Table of formation energy and effective hole mass, crystals of space group P1

This memo covers 17 crystals of space group P1. For each, formation energy and effective hole mass were calculated with PBEsol, using VASP.

| crystal | formation energy (eV/atom) | hole mass (mₑ) |
|---|---|---|
| Cd2GeSnAsP3 | -0.077 | 0.09 |
| AlIn4SbAsP3 | -0.217 | 0.11 |
| Cd4TeSeS2 | -0.522 | 0.19 |
| Rb2Au2ICl5 | -1.027 | 0.20 |
| MgZnCd2Te2Se2 | -0.608 | 0.22 |
| MgZnCd2Te3S | -0.563 | 0.24 |
| GeSnSe3S | -0.265 | 0.38 |
| MgCd2HgS4 | -0.704 | 0.38 |
| Li4Al2Ga2Te5Se3 | -0.748 | 0.42 |
| Li2AlGaTeSe3 | -0.876 | 0.46 |
| MgZnCdO3 | -1.727 | 0.52 |
| MgAg2SiS4 | -0.647 | 0.61 |
| Rb2ZnCdH4I6O2 | -1.116 | 0.83 |
| Ba2SeS3 | -1.466 | 1.21 |
| Y2AlGa3N6 | -1.081 | 1.24 |
| ZrHf3O8 | -3.658 | 1.91 |
| ScGa2InO6 | -2.204 | 4.12 |

The effective hole mass of ScGa2InO6 is the largest in the set (4.12 mₑ). The effective hole mass of Cd2GeSnAsP3 is the smallest (0.09 mₑ). The trend is negative. Crystals whose effective hole mass is larger usually show a lower formation energy. MgAg2SiS4 and Rb2Au2ICl5 do not fit. With 0.61 mₑ against 0.20 mₑ, MgAg2SiS4 has the larger effective hole mass. Its formation energy, -0.647 eV/atom, is nonetheless higher than that of Rb2Au2ICl5, -1.027 eV/atom. Y2AlGa3N6 and MgZnCdO3 are another exception. Y2AlGa3N6 has the larger effective hole mass (1.24 mₑ against 0.52 mₑ), but its formation energy is higher (-1.081 eV/atom against -1.727 eV/atom). Mean effective hole mass: 1.84 mₑ for the 4 crystals that contain oxygen, 0.44 mₑ for the rest.